The values in the table are computed ones: the band gap, mean nearest-neighbour distance and formation energy of 12 crystals that contain gallium, from PBEsol runs in SIESTA.

```json
[
  {"crystal": "GaB3Sb2As2", "structure": "P3m1", "band gap (eV)": 0.000, "mean nearest-neighbour distance (Å)": 2.192, "formation energy (eV/atom)": 0.21},
  {"crystal": "Ga2InBi3", "structure": "P-3m1", "band gap (eV)": 0.000, "mean nearest-neighbour distance (Å)": 3.082, "formation energy (eV/atom)": 0.09},
  {"crystal": "Ga4As3", "structure": "R-3m", "band gap (eV)": 0.000, "mean nearest-neighbour distance (Å)": 2.626, "formation energy (eV/atom)": -0.07},
  {"crystal": "GaCuTe2", "structure": "R-3m", "band gap (eV)": 0.000, "mean nearest-neighbour distance (Å)": 2.788, "formation energy (eV/atom)": -0.06},
  {"crystal": "GaSbAs2", "structure": "R3m", "band gap (eV)": 0.000, "mean nearest-neighbour distance (Å)": 2.548, "formation energy (eV/atom)": 0.06},
  {"crystal": "GaInCu2Te4", "structure": "I-4", "band gap (eV)": 0.220, "mean nearest-neighbour distance (Å)": 2.604, "formation energy (eV/atom)": -0.14},
  {"crystal": "AlGa3Sb2P2", "structure": "Amm2", "band gap (eV)": 0.244, "mean nearest-neighbour distance (Å)": 2.475, "formation energy (eV/atom)": -0.21},
  {"crystal": "Ga2CuAuO4", "structure": "P-6m2", "band gap (eV)": 0.274, "mean nearest-neighbour distance (Å)": 1.954, "formation energy (eV/atom)": -1.31},
  {"crystal": "ScGaAg2S4", "structure": "I-42m", "band gap (eV)": 1.357, "mean nearest-neighbour distance (Å)": 2.374, "formation energy (eV/atom)": -0.84},
  {"crystal": "LuGaO3", "structure": "Imm2", "band gap (eV)": 3.007, "mean nearest-neighbour distance (Å)": 2.004, "formation energy (eV/atom)": -2.72},
  {"crystal": "Al7GaN8", "structure": "Pmm2", "band gap (eV)": 3.081, "mean nearest-neighbour distance (Å)": 1.900, "formation energy (eV/atom)": -1.51},
  {"crystal": "Na3GaF6", "structure": "Fm-3m", "band gap (eV)": 5.405, "mean nearest-neighbour distance (Å)": 2.117, "formation energy (eV/atom)": -2.80}
]
```

The formation energy and the band gap broadly run against each other here. Where the formation energy is higher, the band gap is mostly smaller. Compare ScGaAg2S4 with Ga2CuAuO4. Although ScGaAg2S4 has a higher formation energy (-0.84 eV/atom versus -1.31 eV/atom), its band gap is larger (1.357 eV versus 0.274 eV).

With PBEsol, calculated band gaps usually come out smaller than those found by measurement.